The table lists the maximum atomic spin moment, change in volume per atom and maximum gap near the Fermi level of 6 niobium-doped crystals, as calculated with r2SCAN+D3(BJ)-ATM in the unnamed plane-wave code.

| crystal | crystal structure | defect | max. spin moment of an atom (μB) | change in volume (%) | max. gap near the Fermi level (eV) |
|---|---|---|---|---|---|
| Ba2ZrSnO6 | Fm-3m | Nb-doped, cell of 40 atoms | 0.38 | −0.10 | 3.5 |
| AlAs | zinc blende | Nb-doped, cell of 54 atoms | 1.31 | 0.70 | 0.7 |
| ZnS | wurtzite | Nb-doped, cell of 36 atoms | 1.69 | 1.32 | 1.5 |
| K3NaSe2O8 | P-3m1 | Nb-doped, cell of 42 atoms | 0.47 | 2.23 | 4.5 |
| SiN2 | Pa-3 | Nb-doped, cell of 48 atoms | 0.53 | 3.06 | 1.8 |
| GeO2 | Pbcn | Nb-doped, cell of 24 atoms | 0.51 | 4.16 | 3.1 |

The change in volume per atom is largest for Nb-doped GeO2, at 4.16 %, and smallest for Nb-doped Ba2ZrSnO6, at −0.10 %. No clear connection between the maximum gap near the Fermi level and the change in volume per atom can be seen among these crystals.